The following distance to the site's neighbours, density of states near the Fermi level and change in volume per atom of 12 point defects in crystals that contain lanthanum come from calculations I ran in GPAW 26.7.0 with PBEsol.

```
crystal     crystal structure                      defect  mean distance to neighbours (Å)  DOS within 0.4 eV of the Fermi level (states/eV per atom)  change in volume (%)
LaB6                    Pm-3m                    8.33% Al                             2.03                                                        0.1                10.772
CsLaSi4                C222_1                       25% K                             3.67                                                        0.3                -1.498
LaCrGe3              P6_3/mmc                      25% Sr                             3.15                                                        0.4                 0.658
La3Al11                  Immm  Sn-doped, cell of 28 atoms                             3.14                                                        0.4                 1.340
LaPt2Si2               P4/nmm                      25% Pd                             2.49                                                        0.5                -0.036
La2In8Co               P4/mmm                    6.25% Pb                             3.32                                                        0.5                 0.701
LaS                 rock salt                     3.7% Se                             2.97                                                        0.5                 0.395
LaRu2P2                I4/mmm                      10% Ag                             2.51                                                        0.5                 1.924
LaIr2             cubic Laves                      25% Cu                             2.63                                                        0.7                -2.453
Li3LaMn2               P6/mmm   Y-doped, cell of 36 atoms                             2.97                                                        0.8                -1.006
LaCeRu4                 F-43m   Y-doped, cell of 24 atoms                             3.14                                                        1.4                 0.007
LaCeFe2Si2               P4mm  Ba-doped, cell of 24 atoms                             3.29                                                        1.4                 2.386
```

I find the largest value of distance to the site's neighbours for CsLaSi4 with 25% K, 3.67 Å, and the smallest for LaB6 with 8.33% Al, 2.03 Å. The change in volume per atom and the distance to the site's neighbours do not follow each other in any clear way here.